This memo covers 13 point defects in crystals that contain hafnium. Their maximum gap near the Fermi level and substitution energy come from PBE calculations run in the unnamed code and are given in the table that follows.

| crystal | crystal structure | defect | max. gap near the Fermi level (eV) | substitution energy (eV) |
|---|---|---|---|---|
| HfSi5N8 | Pm | Ce-doped, cell of 42 atoms | 1.5 | 1.716 |
| ZrHf2Se4S2 | – | Sc-doped, sheet, cell of 27 atoms | 0.6 | 0.208 |
| HfC | P6_3mc | N-doped, cell of 32 atoms | 0.8 | −2.351 |
| HfGe5N8 | Pm | C-doped, cell of 28 atoms | 0.6 | 2.274 |
| SrHfO3 | I4/mcm | Pb-doped, cell of 40 atoms | 4.0 | 4.121 |
| Zr3HfO8 | Pmm2 | Y-doped, cell of 48 atoms | 4.1 | 2.175 |
| HfSnO4 | I4_1/amd | Sb-doped, cell of 24 atoms | 0.7 | 7.292 |
| ZrHf3O8 | P1 | N-doped, cell of 24 atoms | 2.6 | 5.209 |
| Ba2SrHf3O9 | Cmmm | F-doped, cell of 30 atoms | 3.7 | 1.214 |
| MgHfSi2O7 | C2 | Cu-doped, cell of 44 atoms | 3.4 | 5.234 |
| HfSiC2 | Cm | Sc-doped, −1.5% biaxial strain in the (11-20) plane, cell of 32 atoms | 1.0 | 0.979 |
| HfSi5C6 | Pm | N-doped, cell of 24 atoms | 1.0 | −0.365 |
| Zr3Hf2S10 | – | P-doped, sheet, cell of 30 atoms | 0.9 | 2.692 |

No clear trend links substitution energy to maximum gap near the Fermi level in this set of crystals. For the 6 crystals that contain oxygen, the mean maximum gap near the Fermi level comes to 3.1 eV. For all others it comes to 0.9 eV. The pure elements serve as the source and sink for exchanged atoms, and all defects are neutral.